### Results for crystals of space group P3m1: Young's modulus, Poisson's ratio and longitudinal speed of sound

For each of 11 crystals of space group P3m1, the Young's modulus, Poisson's ratio and longitudinal speed of sound were calculated with MACE-MPA-0 using MACE and are given in the table below. Some of these crystals exist only on paper, and calculations of this kind do not show which ones can be made.

```
crystal     Young's modulus (GPa)  Poisson's ratio  longitudinal speed of sound (km/s)
Ti2TaSiC2                   341.5           0.2318                               7.317
Zn3HgSe2S2                   63.4           0.3159                               4.059
CuAgAu4Sn6                   41.8           0.3949                               2.939
ZnBeCdS3                     68.2           0.3192                               4.998
ZnHg3Se2S2                   35.1           0.3660                               2.989
ZrSiC2                       79.8           0.4086                               6.431
InNi2AuSb                   103.5           0.3368                               3.877
LiYSO                        70.7           0.3476                               5.837
TaNb3Cr8                    181.8           0.3552                               5.891
MnZnO2                       77.7           0.3813                               5.540
MgCu5O6                      53.7           0.4303                               5.445
```

Crystals with a higher longitudinal speed of sound mostly have a higher Young's modulus as well. LiYSO departs from the tendency relative to InNi2AuSb: a higher longitudinal speed of sound (5.837 km/s against 3.877 km/s) with a lower Young's modulus (70.7 GPa against 103.5 GPa). The Young's modulus is highest for Ti2TaSiC2, at 341.5 GPa, and lowest for ZnHg3Se2S2, at 35.1 GPa.